For 7 point defects in crystals that contain titanium, we calculated the defect formation energy and density of states near the Fermi level. The calculations used PBEsol and were carried out in VASP.

```
crystal     crystal structure                                             defect  defect formation energy (eV)  DOS within 0.4 eV of the Fermi level (states/eV per atom)
Ti5CN4                   C2/m          N vacancy (site 1 of 2), cell of 29 atoms                           2.8                                                       0.37
Hf3TiC4                  Pmmm  Ti-on-Hf antisite (site 2 of 2), cell of 32 atoms                           0.4                                                       0.15
ZrTi3Si4                   Pm  Zr-on-Ti antisite (site 2 of 3), cell of 32 atoms                          -0.1                                                       0.38
Ba2TiNbO6              P4/mmm         O vacancy (next to 2 Nb), cell of 29 atoms                           6.6                                                       0.32
TiMoN2                  P-3m1                       Mo vacancy, cell of 35 atoms                           2.7                                                       0.43
TiNbAl12W2             I4/mmm                 Nb-on-W antisite, cell of 32 atoms                          -1.2                                                       0.27
ZrTiN2                  P-6m2                       Zr vacancy, cell of 35 atoms                           4.1                                                       0.31
```

The defect formation energy and the density of states near the Fermi level do not follow each other in any obvious way. The density of states near the Fermi level is highest for the Mo vacancy in TiMoN2 (0.43 states/eV per atom) and lowest for the Ti-on-Hf antisite in Hf3TiC4 (0.15 states/eV per atom). On average, the density of states near the Fermi level is 0.37 states/eV per atom for the 3 crystals that contain nitrogen. For the rest, it is 0.28 states/eV per atom.

All defects here are neutral. Their energies assume that atoms are exchanged with the pure elements.